# Values of work function and density of states near the Fermi level obtained for films that contain titanium

Calculations with vdW-DF-cx in SIESTA gave the work function and density of states near the Fermi level of 8 films that contain titanium, which are collected in the table below. The crystal structures had been relaxed with PBE before these calculations were made.

| crystal | crystal structure | film | work function (eV) | DOS within 0.2 eV of the Fermi level (states/eV per atom) |
|---|---|---|---|---|
| TiSiGe(110) | F222 | 6.4 Å | 4.582 | 0.48 |
| TiNiSi2(100) | Pmn2_1 | 3.8 Å | 4.424 | 0.62 |
| TiMoSi2Ge2(100) | C2 | 6.3 Å | 4.306 | 0.68 |
| TiMoN2(10-10) | P-3m1 | 7.4 Å | 4.134 | 0.60 |
| Ti2AlGa(110) | Pmmm | 11.6 Å | 4.100 | 1.08 |
| TiAl2(001) | I4_1/amd | 12.2 Å | 4.044 | 0.48 |
| TiSi(100) | Cmmm | 5.5 Å | 3.715 | 0.89 |
| ZrTiCS(11-20) | R3m | 6.7 Å | 3.210 | 0.57 |

Across these crystals, the density of states near the Fermi level varied without any evident pattern with respect to the work function. With almost the same work function (4.134 eV against 4.100 eV), TiMoN2(10-10) and Ti2AlGa(110) still differed markedly in density of states near the Fermi level (0.60 states/eV per atom against 1.08 states/eV per atom).